## Maximum zone-centre phonon frequency without LO shift and mean nearest-neighbour distance for crystals that contain iron

This table gives the maximum zone-centre phonon frequency without LO shift and mean nearest-neighbour distance of 7 crystals that contain iron. Every value was computed with PBE using VASP.

\begin{tabular}{lrr}
\hline
crystal & max. phonon at Γ, no LO shift (cm⁻¹) & mean nearest-neighbour distance (Å) \\
\hline
Sr2FeH6 (Fm-3m) & 1636 & 1.847 \\
FePCl (Pmn2\_1) & 492 & 2.230 \\
FeNiSi2 (P2\_1) & 441 & 2.312 \\
Fe5Ni (Cmmm) & 298 & 2.464 \\
FeNi (P4/mmm) & 286 & 2.510 \\
FeNi2Mo (P4/mmm) & 265 & 2.538 \\
Zn2FePd (P4/mmm) & 230 & 2.632 \\
\hline
\end{tabular}

In this table, maximum zone-centre phonon frequency without LO shift and mean nearest-neighbour distance put the crystals in strictly opposite order. Zn2FePd has the largest mean nearest-neighbour distance in the table, at 2.632 Å, and Sr2FeH6 the smallest, at 1.847 Å.